For 12 point defects in crystals that contain phosphorus, the distance to the site's neighbours and maximum gap near the Fermi level come from calculations with PBEsol in VASP. The table collects them.

| crystal | crystal structure | defect | mean distance to neighbours (Å) | max. gap near the Fermi level (eV) |
|---|---|---|---|---|
| GaBAsP | R3m | Zn-doped, −1.2% biaxial strain in the (0001) plane, cell of 28 atoms | 2.29 | 0.353 |
| GaIn3AsP3 | Pmm2 | 16.7% Cd | 2.54 | 0.357 |
| Al2In3As3P2 | Cm | 16.7% S | 2.52 | 0.630 |
| SrZn2P2 | P-3m1 | As-doped, cell of 30 atoms | 2.52 | 0.683 |
| Ga4InP5 | R3m | 25% Zn | 2.36 | 0.847 |
| AlGaAsP | Pmm2 | Hg-doped, cell of 32 atoms | 2.54 | 0.965 |
| AlGa2As2P | Cm | 16.7% Cd, −1% biaxial strain in the (001) plane | 2.54 | 1.075 |
| MnP2O6 | P-31m | Cl-doped, cell of 27 atoms | 2.23 | 1.214 |
| Al2Ga3As2P3 | Cm | Sn-doped, cell of 30 atoms | 2.56 | 1.321 |
| MoPO5 | P4/n | 5% N | 1.67 | 1.784 |
| KPTeH2O3 | Cm | Ge-doped, cell of 32 atoms | 1.80 | 2.641 |
| Li3PO4 | P-43n | Pb-doped, cell of 32 atoms | 2.52 | 3.211 |

The maximum gap near the Fermi level ranges from 0.353 eV for Zn-doped GaBAsP to 3.211 eV for Pb-doped Li3PO4. The data give no clear trend between the distance to the site's neighbours and the maximum gap near the Fermi level. Compare AlGa2As2P with 16.7% Cd (distance to the site's neighbours 2.54 Å, maximum gap near the Fermi level 1.075 eV) with Pb-doped Li3PO4 (distance to the site's neighbours 2.52 Å, maximum gap near the Fermi level 3.211 eV). The distances to the site's neighbours nearly match, the maximum gaps near the Fermi level do not. The mean maximum gap near the Fermi level is 2.212 eV for the 4 crystals that contain oxygen, and 0.779 eV for the others.